Computed values of band gaps for crystals that contain oxygen

The following table contains calculated band gaps for 19 crystals that contain oxygen. The calculations used PBE as implemented in CP2K 2026.2. The structures used here had been relaxed previously with a separate method, PBEsol. The column of mean atomic mass depends only on the formula of each crystal, not on the calculations.

```
crystal	structure	mean atomic mass (u)	band gap (eV)
Li2MnO2	P-3m1	20	1.31
TiSi3O8	P-43m	22	2.78
TiO2	Pnma	27	3.14
Si3SnO8	Fmm2	28	3.56
CaZrAl2O6	P4/mmm	28	1.84
SiGe2SnO8	P1	35	3.00
TaSi2GeO8	Pmm2	36	0.00
NaRhO2	R-3m	39	1.26
SrSeO3	P2_1/m	43	3.68
BaTiO3	Amm2	47	2.17
Sr2CuO3	Immm	48	0.00
Ba2CaNb3O9	Cmmm	49	0.00
TaVO4	Cmmm	49	0.00
Ba2ScNbO6	Pmm2	51	1.15
Hf2NbGeO8	Amm2	54	0.00
WSbO5	Pnma	55	0.00
Sc2TeSeO	R3m	62	0.00
BaSrCdO3	Imm2	64	0.78
TiNbPb2O6	P4/mmm	65	0.00
```

Crystals with a higher mean atomic mass generally have a smaller band gap. Contrary to this tendency, the band gap of SrSeO3 (3.68 eV) is larger than that of Li2MnO2 (1.31 eV), even though the mean atomic mass of SrSeO3 (43 u) is higher than that of Li2MnO2 (20 u).

The tendency is also not followed by Ba2ScNbO6 relative to TaSi2GeO8: with a higher mean atomic mass (51 u as opposed to 36 u), Ba2ScNbO6 has a larger band gap (1.15 eV as opposed to 0.00 eV). The 4 crystals that contain silicon have a mean band gap of 2.33 eV, the others a mean of 1.02 eV.